# Density of states near the Fermi level, mean nearest-neighbour distance and Fermi velocity of crystals that contain nickel

We calculate the density of states near the Fermi level, mean nearest-neighbour distance and Fermi velocity of 7 crystals that contain nickel with rVV10, running the unnamed code, and collect the results in this table.

```json
[
  {"crystal": "AlNiCu2 (F-43m)", "DOS within 0.2 eV of the Fermi level (states/eV per atom)": 0.4, "mean nearest-neighbour distance (Å)": 2.5125, "mean Fermi velocity (×10⁵ m/s)": 7.91},
  {"crystal": "NiCuAgSn (Pmmm)", "DOS within 0.2 eV of the Fermi level (states/eV per atom)": 0.5, "mean nearest-neighbour distance (Å)": 2.7129, "mean Fermi velocity (×10⁵ m/s)": 6.49},
  {"crystal": "Al2Ni (CdI2 type)", "DOS within 0.2 eV of the Fermi level (states/eV per atom)": 0.4, "mean nearest-neighbour distance (Å)": 2.4866, "mean Fermi velocity (×10⁵ m/s)": 5.73},
  {"crystal": "NiS2 (CdI2 type)", "DOS within 0.2 eV of the Fermi level (states/eV per atom)": 0.5, "mean nearest-neighbour distance (Å)": 2.2946, "mean Fermi velocity (×10⁵ m/s)": 3.85},
  {"crystal": "ThNi2 (P6/mmm)", "DOS within 0.2 eV of the Fermi level (states/eV per atom)": 1.2, "mean nearest-neighbour distance (Å)": 2.6122, "mean Fermi velocity (×10⁵ m/s)": 2.78},
  {"crystal": "NiCl2 (P4/mmm)", "DOS within 0.2 eV of the Fermi level (states/eV per atom)": 1.0, "mean nearest-neighbour distance (Å)": 2.2436, "mean Fermi velocity (×10⁵ m/s)": 2.68},
  {"crystal": "NiO2 (fluorite)", "DOS within 0.2 eV of the Fermi level (states/eV per atom)": 0.8, "mean nearest-neighbour distance (Å)": 2.0527, "mean Fermi velocity (×10⁵ m/s)": 2.48}
]
```

At 2.7129 Å, the mean nearest-neighbour distance of NiCuAgSn is the largest in the table. NiO2 sits at the other end with 2.0527 Å. As a rule, though not without exceptions, the mean nearest-neighbour distance is larger where the Fermi velocity is higher. The tendency does not hold for Al2Ni and ThNi2. Although Al2Ni has a higher Fermi velocity (5.73 ×10⁵ m/s, against 2.78 ×10⁵ m/s for ThNi2), its mean nearest-neighbour distance of 2.4866 Å is smaller than the 2.6122 Å of ThNi2.